The following table gives calculated values for the band gap and density of 13 crystals of space group P1. The calculations were carried out in VASP 6.6.1 with PBE.

```
crystal     band gap (eV)  density (g/cm³)
ZnPt9Si6             0.00             13.4
CoSi                 0.00              6.6
Zn3In4O              0.00              6.9
TiH5                 0.00              1.8
Al2O                 0.00              2.6
Si3N                 0.00              2.8
Pt9Rh7               0.00             17.2
Si                   0.09              2.3
HfSi3                0.15              6.5
Zn13Au4Sn3           0.44              9.1
Ga2SnSe3             0.54              5.4
ZnH2I4               2.50              3.8
Al2O3                3.31              2.7
```

Among these crystals, the density is highest for Pt9Rh7 and lowest for TiH5, with values of 17.2 g/cm³ and 1.8 g/cm³ respectively. The band gap does not follow the density in any clear way here.

As a rule, the band gaps obtained with PBE fall below the measured ones.